## Defect formation energy, outward shift of the neighbours and maximum shift of a host atom of point defects in crystals that contain scandium, a worked exercise

The defect formation energy, outward shift of the neighbours and maximum shift of a host atom of 13 point defects in crystals that contain scandium appear in the table that follows. They come from calculations with PET-OMat-S, carried out in UPET.

| crystal | crystal structure | defect | defect formation energy (eV) | mean outward shift of neighbours (Å) | max. shift of a host atom (Å) |
|---|---|---|---|---|---|
| ScPdSb | Imm2 | Pd vacancy, +0.75% biaxial strain in the (110) plane, cell of 23 atoms | 1.589 | -0.1 | 0.149 |
| Sc3TiN4 | Pm-3m | Ti-on-Sc antisite, cell of 32 atoms | 0.380 | -0.1 | 0.068 |
| MgSc2Ga2 | P4/mbm | Mg-on-Sc antisite, cell of 30 atoms | 1.029 | 0.0 | 0.039 |
| Sc2Ni2BiSb | R3m | Sb-on-Sc antisite (10-fold site), cell of 24 atoms | 2.955 | 0.0 | 0.073 |
| ScTaGe2Te2 | P4mm | Te vacancy (5-fold site), cell of 23 atoms | 2.217 | 0.1 | 0.102 |
| Sc4Ir7Si6 | Im-3m | Ir vacancy (6-fold site), cell of 33 atoms | 4.978 | 0.1 | 0.053 |
| Sc3GaC | Pm-3m | Sc-on-Ga antisite, cell of 35 atoms | 3.271 | 0.1 | 0.109 |
| Sc2InN3 | C2/m | In vacancy, cell of 35 atoms | 4.159 | 0.1 | 0.125 |
| YSc2InN4 | R-3m | In vacancy, cell of 31 atoms | 4.524 | 0.1 | 0.106 |
| Sc4InN5 | R-3m | Sc vacancy (site 2 of 2), cell of 29 atoms | 9.100 | 0.2 | 0.169 |
| Sc2Sn2O7 | Fd-3m | Sc vacancy, cell of 43 atoms | 12.360 | 0.2 | 0.357 |
| Sc2Al3In3N8 | Cmm2 | In-on-Al antisite (site 1 of 2), cell of 32 atoms | 2.768 | 0.2 | 0.215 |
| ScAlBi2O6 | R3 | Al vacancy, cell of 39 atoms | 9.958 | 0.3 | 0.466 |

The maximum shift of a host atom and the outward shift of the neighbours broadly rise together: the crystals with a larger maximum shift of a host atom are, for the most part, those with a larger outward shift of the neighbours. Compare the Pd vacancy in ScPdSb with the Ir vacancy in Sc4Ir7Si6: the Pd vacancy in ScPdSb has the larger maximum shift of a host atom, 0.149 Å as against 0.053 Å, and yet its outward shift of the neighbours (-0.1 Å) is smaller than that of the Ir vacancy in Sc4Ir7Si6 (0.1 Å). Of all the crystals listed, the Al vacancy in ScAlBi2O6 has the largest maximum shift of a host atom (0.466 Å) and the Mg-on-Sc antisite in MgSc2Ga2 the smallest (0.039 Å). The defects are neutral, and their energies are for atoms exchanged with the pure elements.